**Sheets that contain selenium: work function, density of states near the Fermi level and mean nearest-neighbour distance**

Listed here are 7 sheets that contain selenium with their work function, density of states near the Fermi level and mean nearest-neighbour distance, calculated at the optB88-vdW level using CP2K 2026.2.

| crystal | form | work function (eV) | DOS within 0.2 eV of the Fermi level (states/eV per atom) | mean nearest-neighbour distance (Å) |
|---|---|---|---|---|
| ZrSnSe4 | single layer | 6.22 | 0.2 | 2.735 |
| ReWSe4 | single layer | 4.48 | 0.4 | 2.542 |
| TiWSe4 | single layer | 5.70 | 0.5 | 2.562 |
| NbSnSe4 | single layer | 5.80 | 0.5 | 2.660 |
| HfWSe4 | 2 layers | 5.81 | 0.6 | 2.603 |
| TaSe2 | single layer | 5.54 | 0.8 | 2.617 |
| NbSe2 | single layer | 5.70 | 0.9 | 2.628 |

Where one crystal has a larger work function than another, its mean nearest-neighbour distance is in most cases larger too. HfWSe4 does not fit this tendency: its work function is larger than that of NbSe2 (5.81 eV against 5.70 eV), yet its mean nearest-neighbour distance is smaller (2.603 Å against 2.628 Å). Among these crystals, the work function reaches its maximum of 6.22 eV for ZrSnSe4 and its minimum of 4.48 eV for ReWSe4.